Calculated minimum direct gaps for 7 crystals of three elements. Method PBEsol, program GPAW. Crystal structures were relaxed with PBE before these calculations. The mean atomic mass needs no calculation and is given from the formula.

```
crystal           mean atomic mass (u)  minimum direct gap (eV)
AlGaO3 (R-3)                      28.9                     3.82
CsTlI2 (P-3m1)                   147.8                     2.90
ZrSiO4 (P-42_1m)                  30.6                     2.65
Zn2SiO4 (I4/mmm)                  31.8                     2.07
Ba2TiO4 (I4/mmm)                  55.2                     1.95
NaLiO (I4/mmm)                    15.3                     1.92
GaBAs2 (R3m)                      57.6                     0.21
```

No clear relation between mean atomic mass and minimum direct gap in this table.